With Quantum ESPRESSO, the volume per atom and density were computed at the PBEsol level for 11 crystals with the fcc structure, which are collected in the following table.

| crystal | volume per atom (Å³) | density (g/cm³) |
|---|---|---|
| Be | 7.78 | 1.92 |
| Pd | 14.58 | 12.12 |
| W | 15.97 | 19.12 |
| Cd | 20.73 | 9.00 |
| Sc | 23.55 | 3.17 |
| In | 25.42 | 7.50 |
| Sb | 26.26 | 7.70 |
| Sn | 26.45 | 7.45 |
| Bi | 30.17 | 11.50 |
| Sr | 51.80 | 2.81 |
| Ba | 58.34 | 3.91 |

When the crystals are ordered by density, the values of the volume per atom show no clear trend. Density is obtained as the mean atomic mass divided by the volume per atom. With the mass in u and the volume in Å³, the quotient is multiplied by 1.6605 to give g/cm³. Among the listed crystals, the volume per atom of Ba is largest and that of Be is smallest, with 58.34 Å³ and 7.78 Å³ respectively.